## Outward shift of the neighbours, maximum shift of a host atom and defect formation energy for point defects in crystals that contain sulfur

The table lists outward shift of the neighbours, maximum shift of a host atom and defect formation energy for 11 point defects in crystals that contain sulfur, calculated with PET-MAD-S 1.6+D3(BJ) in UPET.

| crystal | crystal structure | defect | mean outward shift of neighbours (Å) | max. shift of a host atom (Å) | defect formation energy (eV) |
|---|---|---|---|---|---|
| Ga2SeS | P3m1 | S-on-Se antisite (site 1 of 2), cell of 32 atoms | 0.0 | 0.029 | −0.35 |
| Mo4Se3S5 | Pm | Se-on-S antisite (site 1 of 5), cell of 24 atoms | 0.0 | 0.036 | 0.46 |
| W2Se3S | P3m1 | Se-on-S antisite, cell of 24 atoms | 0.0 | 0.033 | 0.52 |
| PtSnSe2S2 | P2/m | Pt-on-Se antisite, cell of 24 atoms | −0.2 | 0.573 | 1.80 |
| In2SeS | R3m | In vacancy (next to 1 In and 3 Se), cell of 27 atoms | −0.8 | 1.258 | 2.39 |
| SnSeS | P3m1 | S-on-Sn antisite (site 3 of 4), cell of 36 atoms | −0.1 | 0.117 | 2.43 |
| GeSnSe3S | P3m1 | S-on-Sn antisite, cell of 24 atoms | −0.1 | 0.089 | 2.67 |
| Cd4Hg2Se5S | Cm | Cd vacancy (site 3 of 4), cell of 35 atoms | −0.2 | 0.297 | 3.26 |
| W4SeS7 | – | S vacancy (site 3 of 3), sheet, cell of 35 atoms | 0.0 | 0.092 | 3.43 |
| W3MoSe7S | P3m1 | Se vacancy (site 7 of 7), cell of 35 atoms | 0.0 | 0.051 | 3.44 |
| WMoS4 | R3m | W vacancy, cell of 23 atoms | 0.0 | 0.076 | 5.68 |

The maximum shift of a host atom of the In vacancy in In2SeS, 1.258 Å, is the largest in the table. That of the S-on-Se antisite in Ga2SeS, 0.029 Å, is the smallest. Outward shift of the neighbours and maximum shift of a host atom tend to move in opposite directions: where outward shift of the neighbours is larger, maximum shift of a host atom is mostly smaller. The S vacancy in W4SeS7 and the S-on-Sn antisite in GeSnSe3S depart from this. The outward shift of the neighbours of the S vacancy in W4SeS7 is larger (0.0 Å against −0.1 Å), but its maximum shift of a host atom is larger (0.092 Å against 0.089 Å).